## Calculated values of density, minimum optical phonon frequency, density of states near the Fermi level and formation energy across crystals that contain zirconium

We compute the density, minimum optical phonon frequency, density of states near the Fermi level and formation energy of 11 crystals that contain zirconium with PBEsol, using the unnamed code, and collect the results in the table below.

```
crystal      structure  density (g/cm³)  min. optical phonon at Γ (cm⁻¹)  DOS within 0.2 eV of the Fermi level (states/eV per atom)  formation energy (eV/atom)
ZrTi3Ge2          I4mm             6.29                            115.1                                                        0.9                      -0.716
ZrAlGa2        Heusler             6.08                            114.5                                                        0.9                      -0.070
ZrVN2           P4/mmm             6.81                            148.0                                                        0.7                      -1.399
ZrHfMo2N4       P4/mmm            10.01                           -111.6                                                        0.6                      -1.069
KSrZr2O6        P4/mmm             4.71                            -50.7                                                        0.6                      -2.914
ZrHf2MoPb2        Immm            12.23                             38.1                                                        0.5                      -0.028
Zr3Al3PdRh2      P-62m             7.25                            113.5                                                        0.5                      -0.848
ZrTiSn2         Pmn2_1             7.43                             68.4                                                        0.4                      -0.395
SrLaZr2O6        I-42m             6.12                           -103.3                                                        0.4                      -3.300
Zr3HfN4         P4/mmm             9.02                            122.7                                                        0.3                      -1.918
ZrTiSi2         Pmc2_1             5.07                            144.3                                                        0.3                      -0.900
```

The highest minimum optical phonon frequency belongs to ZrVN2 (148.0 cm⁻¹) and the lowest minimum optical phonon frequency to ZrHfMo2N4 (-111.6 cm⁻¹). In this set, the density does not follow the minimum optical phonon frequency in any evident way.

We list imaginary phonon frequencies as negative numbers. Any negative entry therefore indicates that the structure is unstable in the form given. Calculations of this kind leave open whether each of these crystals can be synthesised. Some of them exist only as computed structures.